**Calculated density and mean nearest-neighbour distance of crystals of space group I4mm that contain oxygen**

This table collects calculated density and mean nearest-neighbour distance for 15 crystals of space group I4mm that contain oxygen, obtained with MACE-MPA-0 as implemented in MACE 0.3.16.

```
crystal    density (g/cm³)  mean nearest-neighbour distance (Å)
SnPb3O4                7.6                               2.2855
AlBiTeO2               7.0                               2.2702
BaHf2PbO6              9.0                               2.2070
GePb3O4                7.6                               2.1894
SrLaInO4               6.1                               2.1824
SrLaGaO4               6.3                               2.1245
Sr3VMoO7               5.3                               2.1193
Sr3HfGeO7              6.2                               2.1175
SrLaAlO4               5.8                               2.0961
SrYGaO4                5.7                               2.0831
SrHfCuO4               7.3                               2.0717
CaYGaO4                5.1                               2.0411
BaTi2PbO6              6.3                               2.0306
TaSbO5                 4.8                               1.9135
ReWMo2O12              5.4                               1.8391
```

Crystals with a higher density mostly have a larger mean nearest-neighbour distance as well. This does not hold for BaTi2PbO6 and Sr3VMoO7. The density of BaTi2PbO6 is higher (6.3 g/cm³ against 5.3 g/cm³), while its mean nearest-neighbour distance is smaller (2.0306 Å against 2.1193 Å).

A further exception is found for SrHfCuO4 and SrLaInO4: SrHfCuO4 has the higher density (7.3 g/cm³ against 6.1 g/cm³), yet its mean nearest-neighbour distance is smaller, at 2.0717 Å compared with 2.1824 Å for SrLaInO4. For mean nearest-neighbour distance, the extremes are SnPb3O4 with 2.2855 Å and ReWMo2O12 with 1.8391 Å. For SrLaAlO4 2.0961 Å, SrLaGaO4 2.1245 Å, SrLaInO4 2.1824 Å, which differ only in one element taken down a group, the mean nearest-neighbour distance grows at each step.